Calculations with SevenNet 0.13.0 at the SevenNet-0 level supply the elastic constant C33 and elastic constant C13 of the 11 crystals of two elements assembled in the table.

| crystal | structure | C33 (GPa) | C13 (GPa) |
|---|---|---|---|
| ZnS | wurtzite | 120.0 | 42.9 |
| Ag5Hg4 | I4/mmm | 72.0 | 56.6 |
| Cu7Ag | P-6m2 | 219.7 | 58.6 |
| CoRh | P-3m1 | 371.9 | 112.6 |
| WGe2 | I4/mmm | 303.3 | 127.2 |
| Zr3Mo2 | R-3m | 158.8 | 129.8 |
| Mo3Sn | P6_3/mmc | 226.6 | 136.7 |
| Co2Rh | P-3m1 | 364.7 | 164.3 |
| Nb2Mo3 | I4/mmm | 268.8 | 195.8 |
| MoP | WC type | 441.0 | 222.1 |
| IrO2 | rutile | 472.4 | 247.0 |

The highest elastic constant C33 in the set belongs to IrO2 (472.4 GPa), and the lowest to Ag5Hg4 (72.0 GPa). In most of these crystals a higher elastic constant C13 is matched by a higher elastic constant C33, although this holds as a tendency rather than a rule. One departure from the trend concerns Mo3Sn and CoRh. Although the elastic constant C13 of Mo3Sn is higher, at 136.7 GPa compared with 112.6 GPa, its elastic constant C33 is lower, 226.6 GPa against 371.9 GPa.